Calculations with PET-MAD-S 1.6 in UPET gave maximum zone-centre phonon frequency without LO shift and transverse speed of sound for 16 crystals that contain sulfur. The table collects the results.

| crystal | structure | max. phonon at Γ, no LO shift (cm⁻¹) | transverse speed of sound (km/s) |
|---|---|---|---|
| Sn3Se2S | Immm | 162 | 1.67 |
| Sn2SN | P4/mmm | 215 | 2.48 |
| Cd2HgTeS2 | P3m1 | 279 | 1.58 |
| Na2SrPbS4 | I-42m | 306 | 1.72 |
| CdZnS2 | P-4m2 | 314 | 2.25 |
| Zn3Cd5SeS7 | R3m | 337 | 2.06 |
| SnPb2S4 | Ama2 | 344 | 1.34 |
| MgCdHg2S4 | Pmm2 | 345 | 1.63 |
| Mg2ZnSeS2 | Cm | 352 | 2.74 |
| Ti3PtS8 | R-3m | 367 | 2.66 |
| Mg5Hg3SeS7 | P3m1 | 390 | 1.98 |
| TaCu3S4 | I-42m | 394 | 1.90 |
| Mg2Zn3SeS4 | R3m | 401 | 2.73 |
| Al2Cu2TeS3 | C2 | 419 | 2.75 |
| VInS2O2 | Cmmm | 649 | 3.10 |
| B2TeS2 | I4_1md | 751 | 3.95 |

Of the crystals in the table, B2TeS2 has the highest maximum zone-centre phonon frequency without LO shift, at 751 cm⁻¹. The lowest maximum zone-centre phonon frequency without LO shift belongs to Sn3Se2S, at 162 cm⁻¹. A higher transverse speed of sound mostly goes with a higher maximum zone-centre phonon frequency without LO shift. This is a tendency, not a strict rule. The tendency fails for Sn2SN and MgCdHg2S4. The transverse speed of sound is 2.48 km/s for Sn2SN and 1.63 km/s for MgCdHg2S4. The maximum zone-centre phonon frequency without LO shift is 215 cm⁻¹ for Sn2SN and 345 cm⁻¹ for MgCdHg2S4, so that of Sn2SN is lower. In the table, 3 crystals contain tin. Their mean maximum zone-centre phonon frequency without LO shift is 240 cm⁻¹, against 408 cm⁻¹ for the rest.